The maximum gap near the Fermi level and change in volume per atom shown here were calculated for 9 antimony-doped crystals with VASP at the PBE level.

```
crystal	crystal structure	defect	max. gap near the Fermi level (eV)	change in volume (%)
GeTe	R3m	Sb-doped, +1.6% biaxial strain in the (0001) plane, cell of 32 atoms	0.621	-1.019
Sr2TiSnO6	I4/m	Sb-doped, cell of 40 atoms	1.943	0.690
Zn2SnO4	Imma	Sb-doped, cell of 28 atoms	0.566	1.271
Mg2SeS	P3m1	Sb-doped, cell of 36 atoms	1.500	1.614
SiC	P6_3mc	Sb-doped, cell of 32 atoms	1.978	3.101
ZnSe	wurtzite	Sb-doped, cell of 36 atoms	0.822	3.343
MgZnO2	P4/mmm	Sb-doped, +3% biaxial strain in the (001) plane, cell of 32 atoms	0.814	3.584
SiGe3O8	P2	Sb-doped, cell of 24 atoms	1.225	5.835
MgGeN2	R-3m	Sb-doped, cell of 28 atoms	1.143	6.200
```

Change in volume per atom and maximum gap near the Fermi level do not appear to be linked in any clear way here. Sb-doped SiC and Sb-doped Zn2SnO4 mark the two ends of the range in maximum gap near the Fermi level, with 1.978 eV and 0.566 eV.